**Computed mean nearest-neighbour distance, net spin moment per atom and degree of spin polarisation near the Fermi level for crystals with the Heusler structure**

The table below lists the mean nearest-neighbour distance, net spin moment per atom and degree of spin polarisation near the Fermi level of 10 crystals with the Heusler structure, all calculated with LDA in GPAW 26.7.0.

```
crystal  mean nearest-neighbour distance (Å)  net moment per atom (μB)  degree of spin polarisation (%)
Mn2AuPd                               2.6661                     2.037                            54.05
FeIr2Sn                               2.6644                     0.883                            72.75
VGaPt2                                2.6460                     0.385                            41.60
MnAlPd2                               2.6122                     0.980                            22.82
VRuGe2                                2.6040                     0.592                             8.89
MnCrAl2                               2.5313                     1.064                            51.86
NbAlCo2                               2.5264                     0.378                             2.51
TiGaFe2                               2.4694                     0.195                            61.48
CrGaCo2                               2.4251                     0.751                            95.13
VBeFe2                                2.3299                     0.160                            40.41
```

The largest mean nearest-neighbour distance in the table was found for Mn2AuPd, at 2.6661 Å. The smallest mean nearest-neighbour distance was that of VBeFe2, at 2.3299 Å. Crystals with a larger net spin moment per atom mostly had a larger mean nearest-neighbour distance as well. MnCrAl2 and VGaPt2 were one exception. Although MnCrAl2 had the larger net spin moment per atom (1.064 μB, against 0.385 μB for VGaPt2), its mean nearest-neighbour distance of 2.5313 Å was smaller than the 2.6460 Å of VGaPt2.